# Table of mean nearest-neighbour distance and density for crystals of space group Cm

This table gives calculated values of the mean nearest-neighbour distance and density for 9 crystals of space group Cm, obtained with PBEsol in VASP. The mean atomic mass is not a calculated result. It follows directly from the chemical formula.

```
crystal	mean atomic mass (u)	mean nearest-neighbour distance (Å)	density (g/cm³)
CoNiPt2Ir4Si8	94	2.35	11.31
Mn3AlAuO8	40	1.87	6.40
Cd2Bi2S4IBr	98	2.65	6.44
In4Ni3Cu2Ag2Pd5	94	2.66	10.54
Zn4CdTeS4	63	2.37	4.76
AlB3P2N2	19	1.74	3.10
Mg5PbTe2Se4	75	2.63	4.21
ZnCoO2	39	1.95	5.63
Ga3In3As4P2	76	2.46	5.17
```

Crystals with a higher mean atomic mass tend to have a larger mean nearest-neighbour distance. Compare CoNiPt2Ir4Si8 (mean atomic mass 94 u, mean nearest-neighbour distance 2.35 Å) with Mg5PbTe2Se4 (mean atomic mass 75 u, mean nearest-neighbour distance 2.63 Å). The mean atomic mass is higher for CoNiPt2Ir4Si8, but the mean nearest-neighbour distance is smaller, contrary to the tendency. Of the crystals listed, In4Ni3Cu2Ag2Pd5 has the largest mean nearest-neighbour distance, 2.66 Å, and AlB3P2N2 has the smallest, 1.74 Å.